Crystals of space group R-3m: calculated volume per atom, bulk modulus and band gap

The volume per atom, bulk modulus and band gap given here for 10 crystals of space group R-3m were obtained by calculation, with PBEsol as the method and VASP 6.6.1 as the code.

| crystal | volume per atom (Å³) | bulk modulus (GPa) | band gap (eV) |
|---|---|---|---|
| K3Cu3Sb2 | 27.15 | 22.7 | 1.2 |
| Ba2PI | 38.74 | 28.6 | 1.1 |
| Ba2PCl | 33.92 | 30.9 | 1.0 |
| NaBiSe2 | 26.39 | 37.7 | 1.0 |
| Bi4Se3 | 29.60 | 42.4 | 0.0 |
| NaInS2 | 20.73 | 51.4 | 1.8 |
| Mg3AlSi8 | 18.57 | 68.8 | 0.0 |
| In2AsP | 21.47 | 77.6 | 0.0 |
| Ga2AsP | 17.56 | 90.0 | 0.0 |
| Al2AsP | 17.03 | 98.0 | 0.0 |

Across the table, crystals with a larger volume per atom mostly have a lower bulk modulus, although the link is not strict. The comparison between Ba2PCl and K3Cu3Sb2 departs from this pattern, since Ba2PCl has the larger volume per atom, 33.92 Å³ against 27.15 Å³, while its bulk modulus is higher, 30.9 GPa against 22.7 GPa. A mean bulk modulus of 88.5 GPa is found for the 3 crystals that contain arsenic, and one of 40.4 GPa for the remaining crystals. Among all entries, Al2AsP shows the highest bulk modulus and K3Cu3Sb2 the lowest bulk modulus, with values of 98.0 GPa and 22.7 GPa respectively.